Below are the lattice parameter a and formation energy of 13 crystals of space group Fm-3m that contain oxygen. They were calculated, not measured. The method was PBE, and the program was ABINIT 10.8.3.

```
crystal,a (Å),formation energy (eV/atom)
BaSrHf2O6,8.3382,-3.31
BaSrTi2O6,7.9553,-3.11
Sr2TaAlO6,7.8419,-3.06
Sr2TiSnO6,8.0385,-2.63
Mg2HfTiO6,7.9032,-2.52
Ba2TiPbO6,8.3568,-2.34
Sr2SbPO6,7.9811,-2.06
Ba2SbPO6,8.1567,-2.03
WMoO6,7.6406,-1.97
HfSnPb2O6,8.2706,-1.90
ZrSnPb2O6,8.3042,-1.87
TiSnPb2O6,8.0849,-1.78
Pb2SbPO6,8.0385,-1.22
```

The largest lattice parameter a in the table belongs to Ba2TiPbO6, with 8.3568 Å. The smallest belongs to WMoO6, with 7.6406 Å. No clear tendency links the lattice parameter a to the formation energy here. Taken together, the 5 crystals that contain lead average 8.2110 Å in lattice parameter a. The remaining crystals average 7.9819 Å.